**The volume per atom and density of crystals of space group P6/mmm**

This table covers 13 crystals of space group P6/mmm. Their volume per atom and density were obtained from calculations with MS2 in VASP. Mean atomic masses in the table follow from the formulas and are not outputs of the calculations.

| crystal | mean atomic mass (u) | volume per atom (Å³) | density (g/cm³) |
|---|---|---|---|
| KAs4ClO6 | 39 | 18.01 | 3.61 |
| KAs4BrO6 | 43 | 18.24 | 3.90 |
| YSi2 | 48 | 18.77 | 4.28 |
| TiB2 | 23 | 8.48 | 4.54 |
| YGa2 | 76 | 20.43 | 6.19 |
| SrAg5 | 104 | 21.22 | 8.18 |
| NbGa2 | 77 | 15.72 | 8.18 |
| YHg2 | 163 | 23.43 | 11.58 |
| LaHg2 | 180 | 25.65 | 11.66 |
| TaB2 | 68 | 9.05 | 12.39 |
| WB2 | 68 | 8.74 | 13.01 |
| Hg | 201 | 24.03 | 13.86 |
| SrAu5 | 179 | 20.68 | 14.35 |

The volume per atom is largest for LaHg2, with 25.65 Å³, and smallest for TiB2, with 8.48 Å³. In most pairs of crystals, the one whose volume per atom is larger also has the higher mean atomic mass.

KAs4ClO6 has a larger volume per atom than WB2 (18.01 Å³ against 8.74 Å³), yet its mean atomic mass is lower, at 39 u against 68 u. The volume per atom hardly distinguishes YGa2 from SrAu5, at 20.43 Å³ and 20.68 Å³, whereas the mean atomic mass differs clearly: 76 u against 179 u. Of the entries, 3 contain boron. Their volume per atom averages 8.76 Å³, against 20.62 Å³ for the others.